**Calculated volume per atom, maximum zone-centre phonon frequency without LO shift, minimum optical phonon frequency and minimum direct gap for crystals that contain zinc**

For each of 12 crystals that contain zinc, the table gives the volume per atom, maximum zone-centre phonon frequency without LO shift, minimum optical phonon frequency and minimum direct gap as calculated with PBE in VASP.

| crystal | structure | volume per atom (Å³) | max. phonon at Γ, no LO shift (cm⁻¹) | min. optical phonon at Γ (cm⁻¹) | minimum direct gap (eV) |
|---|---|---|---|---|---|
| MgZn2WO6 | I4/m | 11.26 | 959.3 | -256 | 1.65 |
| SrLaTaZnO6 | F-43m | 13.16 | 827.5 | -227 | 2.72 |
| Zn3CdF8 | Pm-3m | 11.66 | 447.4 | -187 | 3.13 |
| Na3YZnSe4 | P-43m | 28.48 | 252.8 | 18 | 1.62 |
| ZnPbS2 | P3m1 | 26.97 | 290.5 | 35 | 1.70 |
| Zn5TeSe3S | Imm2 | 24.00 | 277.2 | 44 | 0.95 |
| ZnCd2SeS2 | Imm2 | 25.18 | 281.7 | 48 | 0.89 |
| Y3ZnTlP4 | P-43m | 30.32 | 296.4 | 50 | 1.83 |
| MgZnPI | P3m1 | 29.39 | 374.6 | 55 | 0.85 |
| CdZnS2 | P-4m2 | 22.98 | 292.2 | 70 | 1.36 |
| Mg2ZnN2 | P-3m1 | 11.64 | 518.5 | 70 | 0.67 |
| Li2ZnCdP2 | P-4m2 | 17.49 | 363.8 | 87 | 0.95 |

In this set, Zn3CdF8 has the largest minimum direct gap and Mg2ZnN2 the smallest minimum direct gap, with values of 3.13 eV and 0.67 eV. Crystals with a larger minimum direct gap mostly have a lower minimum optical phonon frequency. An exception to this is Y3ZnTlP4. Its minimum direct gap (1.83 eV) is larger than that of Na3YZnSe4 (1.62 eV), yet its minimum optical phonon frequency (50 cm⁻¹) is higher than the 18 cm⁻¹ of Na3YZnSe4. A note on the table: I print imaginary phonon frequencies with a minus sign. If any row contains one, the structure is not stable in this form.